## Point defects in crystals that contain vanadium: density of states near the Fermi level and maximum atomic spin moment

Below you will find 21 point defects in crystals that contain vanadium with their density of states near the Fermi level and maximum atomic spin moment, all of them computed with r2SCAN in the unnamed code. Before these calculations, the structures had been relaxed with PBEsol.

| crystal | crystal structure | defect | DOS within 0.4 eV of the Fermi level (states/eV per atom) | max. spin moment of an atom (μB) |
|---|---|---|---|---|
| VMnO4 | Cmmm | 12.5% Ti | 0.2 | 2.64 |
| V2CoO4 | spinel | Li interstitial, cell of 29 atoms | 0.5 | 2.37 |
| VCrO3 | R3c | V vacancy, cell of 39 atoms | 0.3 | 2.29 |
| TiVC2 | P4/mmm | Mn-doped, cell of 32 atoms | 0.4 | 2.28 |
| Nb4VSe8 | P6_3/mmc | Se vacancy (3-fold site), cell of 25 atoms | 0.3 | 1.85 |
| Hf3VN4 | Cmmm | C-doped, cell of 32 atoms | 0.2 | 1.74 |
| VBrO | – | 12.5% Cl, sheet | 0.4 | 1.64 |
| Zr3Hf2VN6 | C2 | Zr vacancy (site 1 of 3), cell of 35 atoms | 0.3 | 1.61 |
| TaVO4 | Cmmm | 6.25% Cl | 0.3 | 1.58 |
| NbVO4 | P2_1/c | O vacancy (next to 1 Nb and 2 V), cell of 35 atoms | 0.3 | 1.54 |
| Hf5VC2N4 | Cm | Ta-doped, cell of 36 atoms | 0.2 | 1.52 |
| V2O3 | R-3c | V vacancy, cell of 39 atoms | 0.5 | 1.47 |
| V3As2Se3 | P-62m | Te-doped, cell of 24 atoms | 0.5 | 1.46 |
| Sr2VO4 | I4/mmm | V interstitial, cell of 36 atoms | 0.2 | 1.43 |
| VCo2Sn | Heusler | Bi-doped, cell of 32 atoms | 0.6 | 1.20 |
| VTl2CS | P-6m2 | P-doped, cell of 35 atoms | 0.2 | 1.12 |
| NbV3O8 | C2/m | Ta-doped, cell of 48 atoms | 0.4 | 1.12 |
| TiVO4 | P-42_1m | H interstitial, cell of 25 atoms | 0.3 | 0.99 |
| TiV3O8 | P2/m | 16.7% Sc | 0.3 | 0.92 |
| NbVIr2O8 | Pmmm | Cl-doped, cell of 24 atoms | 0.4 | 0.88 |
| VS2 | – | Hf-doped, sheet, cell of 36 atoms | 0.4 | 0.81 |

The maximum atomic spin moment does not follow the density of states near the Fermi level in any obvious pattern here. Of all the crystals here, VMnO4 with 12.5% Ti has the largest maximum atomic spin moment (2.64 μB), while Hf-doped VS2 has the smallest (0.81 μB).